### Calculated maximum zone-centre phonon frequency without LO shift and volume per atom for crystals of two elements

For 11 crystals of two elements I calculated the maximum zone-centre phonon frequency without LO shift and volume per atom with CHGNet 0.3.0+D3(BJ), using the chgnet package, and collected the results below.

\begin{tabular}{lrrr}
\hline
crystal & structure & max. phonon at Γ, no LO shift (cm⁻¹) & volume per atom (Å³) \\
\hline
SiO2 & P3\_221 & 1094.82 & 12.7 \\
Ta2O5 & P2\_1/m & 911.69 & 12.2 \\
SnO2 & rutile & 638.91 & 12.4 \\
InF3 & ReO3 type & 475.57 & 18.1 \\
CrF2 & P2\_1/c & 376.06 & 13.0 \\
HfS2 & CdI2 type & 303.03 & 21.8 \\
SnS2 & CdI2 type & 270.55 & 22.5 \\
ZrSe2 & CdI2 type & 192.05 & 25.1 \\
SnSe2 & CdI2 type & 167.35 & 24.6 \\
MgTe & zinc blende & 163.23 & 32.9 \\
CdTe & zinc blende & 115.11 & 34.7 \\
\hline
\end{tabular}

As a rule, though with exceptions, the volume per atom is smaller where the maximum zone-centre phonon frequency without LO shift is higher. Compare SiO2 and Ta2O5: SiO2 has a maximum zone-centre phonon frequency without LO shift of 1094.82 cm⁻¹ and Ta2O5 one of 911.69 cm⁻¹, so SiO2 has the higher maximum zone-centre phonon frequency without LO shift. Its volume per atom is larger, though: 12.7 Å³ for SiO2, 12.2 Å³ for Ta2O5. Splitting the table: 3 crystals contain oxygen, and their mean maximum zone-centre phonon frequency without LO shift is 881.81 cm⁻¹, against 257.87 cm⁻¹ for the remaining ones. Of all the crystals here, CdTe has the lowest maximum zone-centre phonon frequency without LO shift, 115.11 cm⁻¹, and SiO2 the highest, 1094.82 cm⁻¹.